# Crystals that contain germanium, with calculated volume per atom, formation energy, bulk modulus and Young's modulus

The table below lists volume per atom, formation energy, bulk modulus and Young's modulus for 15 crystals that contain germanium, calculated with SevenNet-l3i5 in SevenNet.

```
crystal        structure  volume per atom (Å³)  formation energy (eV/atom)  bulk modulus (GPa)  Young's modulus (GPa)
SiGe3Sn2              Cm                 26.53                        0.05                57.8                   58.6
Pd6SiGe2           P-62c                 15.21                       -0.58               163.8                   87.4
CdGeAs2             Aem2                 26.52                       -0.07                48.3                   42.4
TiZn2GeO6             R3                 10.26                       -1.92               178.2                  204.1
CeYCu4Si2Ge2        P4mm                 16.67                       -0.55               106.9                  122.0
NiPdGe2           Pmn2_1                 15.12                       -0.36               131.5                   84.6
Ta3Si2Ge4           C222                 15.91                       -0.30               155.9                  197.7
V4Co2Ni2Si3Ge       Fmm2                 13.69                       -0.38               224.0                  122.1
Hf4SiGeN8           C2/m                 12.02                       -1.13               200.2                  190.6
Si7Ge4PbC4          P3m1                 16.70                        0.39                78.6                   63.9
SiGe2Sn3            P3m1                 28.79                        0.09                55.1                   44.9
Mn2SiGe             P2_1                 12.44                       -0.31               154.3                  170.2
ZrHfGeSnO8            Pm                 12.10                       -2.49               196.2                  237.7
NbWMo2Si4Ge4          P1                 14.73                       -0.28               195.9                  245.3
Mg4Zr2SiGeN8          P1                 13.14                       -0.99               139.3                  147.3
```

A larger volume per atom mostly goes together with a higher formation energy in this table. Pd6SiGe2 and Mn2SiGe do not follow the tendency. The volume per atom is 15.21 Å³ for Pd6SiGe2 and 12.44 Å³ for Mn2SiGe, so larger for Pd6SiGe2, while the formation energy of Pd6SiGe2 (-0.58 eV/atom) is lower than that of Mn2SiGe (-0.31 eV/atom). The formation energy ranges from -2.49 eV/atom for ZrHfGeSnO8 to 0.39 eV/atom for Si7Ge4PbC4.